The work function and density of states near the Fermi level given here for 10 sheets that contain oxygen were obtained by calculation, with PBE+D3(BJ) as the method and GPAW as the code.

| crystal | form | work function (eV) | DOS within 0.2 eV of the Fermi level (states/eV per atom) |
|---|---|---|---|
| RuCl2O | 3 layers | 5.7 | 0.255 |
| CuSnO2 | 3 layers | 5.1 | 0.329 |
| Ca2FeClO3 | 2 layers | 4.7 | 0.355 |
| TaNbS2O2 | single layer | 6.1 | 0.387 |
| TaNbO4 | 2 layers | 6.9 | 0.516 |
| NbO2 | 2 layers | 7.1 | 0.742 |
| CoO2 | turned 180°, O over Co | 7.6 | 0.743 |
| MnCo2O6 | 2 layers | 7.7 | 0.748 |
| V2CO2 | 3 layers | 5.3 | 0.767 |
| VBrO | 2 layers | 4.9 | 0.771 |

Among all entries, VBrO shows the highest density of states near the Fermi level and RuCl2O the lowest density of states near the Fermi level, with values of 0.771 states/eV per atom and 0.255 states/eV per atom respectively. No clear connection between the work function and the density of states near the Fermi level can be seen in these results.